The band gaps given below for 9 crystals that contain hafnium come from calculations with PBEsol in VASP 6.6.1. The crystal structures had been relaxed beforehand with PBE. Unlike the other columns, the mean atomic mass comes straight from the chemical formula and was not calculated.

<table>
<tr><th>crystal</th><th>mean atomic mass (u)</th><th>band gap (eV)</th></tr>
<tr><td>ZrHfTi2W8 (P3m1)</td><td>153.0</td><td>0.000</td></tr>
<tr><td>HfNbN2 (C2/m)</td><td>74.9</td><td>0.000</td></tr>
<tr><td>HfTi3O8 (P-4m2)</td><td>37.5</td><td>2.338</td></tr>
<tr><td>Ba2Hf2S3O3 (Fmmm)</td><td>77.6</td><td>0.764</td></tr>
<tr><td>HfGe5N8 (I-4)</td><td>46.7</td><td>1.109</td></tr>
<tr><td>HfTiSi2Ge2 (F222)</td><td>71.3</td><td>0.000</td></tr>
<tr><td>HfNbC2 (P-6m2)</td><td>73.9</td><td>0.000</td></tr>
<tr><td>Hf3TiO8 (Amm2)</td><td>59.3</td><td>2.699</td></tr>
<tr><td>HfTiO4 (Pmn2_1)</td><td>48.4</td><td>3.356</td></tr>
</table>

The mean band gap is 2.289 eV among the 4 crystals that contain oxygen and 0.222 eV among those that do not. As a rule, though not in every case, the crystals with a larger band gap are those with a lower mean atomic mass. Ba2Hf2S3O3 and HfTiSi2Ge2 go against this tendency: with a band gap of 0.764 eV, Ba2Hf2S3O3 exceeds HfTiSi2Ge2 (0.000 eV) in this respect, yet its mean atomic mass, 77.6 u, is higher than that of HfTiSi2Ge2, 71.3 u. Hf3TiO8 likewise breaks the pattern when set beside HfGe5N8. With 2.699 eV, its band gap is larger than the 1.109 eV of HfGe5N8, but its mean atomic mass (59.3 u) is higher than that of HfGe5N8 (46.7 u).